Results for crystals that contain phosphorus: volume per atom, effective hole mass and estimated Vickers hardness

The values in the table come from PBE calculations in VASP 6.6.1 and give the volume per atom, effective hole mass and estimated Vickers hardness of 11 crystals that contain phosphorus.

| crystal | volume per atom (Å³) | hole mass (mₑ) | estimated Vickers hardness (GPa) |
|---|---|---|---|
| GaP (R-3m) | 21.00 | 0.2 | 7.55 |
| Al3AsP2 (I-4m2) | 21.71 | 0.3 | 6.73 |
| Ga5As2P3 (R3m) | 21.96 | 0.1 | 7.03 |
| Al2InP3 (Cmc2_1) | 22.49 | 0.4 | 6.10 |
| Ga3As2P (P3m1) | 22.77 | 0.1 | 6.62 |
| GaInP2 (P3m1) | 23.62 | 0.2 | 5.71 |
| Al2In4As3P3 (P3m1) | 25.92 | 0.1 | 4.75 |
| Al4Sb2AsP (P-42m) | 25.96 | 0.2 | 5.25 |
| Al2In2SbAsP2 (Pmm2) | 26.34 | 0.1 | 4.81 |
| Al3In3SbAs3P2 (P31m) | 26.35 | 0.1 | 4.69 |
| AlIn2As2P (P3m1) | 26.43 | 0.1 | 4.79 |

The estimated Vickers hardness is highest for GaP, at 7.55 GPa, and lowest for Al3In3SbAs3P2, at 4.69 GPa. On the whole, the volume per atom falls as the estimated Vickers hardness rises, with some exceptions. An exception is Al2In2SbAsP2: its estimated Vickers hardness of 4.81 GPa is higher than that of Al2In4As3P3 (4.75 GPa), while its volume per atom of 26.34 Å³ is larger than that of Al2In4As3P3 (25.92 Å³). Averaged over the 6 crystals that contain indium, the estimated Vickers hardness is 5.14 GPa, compared with 6.64 GPa for the rest.

These results say nothing about whether each crystal can actually be synthesised. Some exist only as computed structures.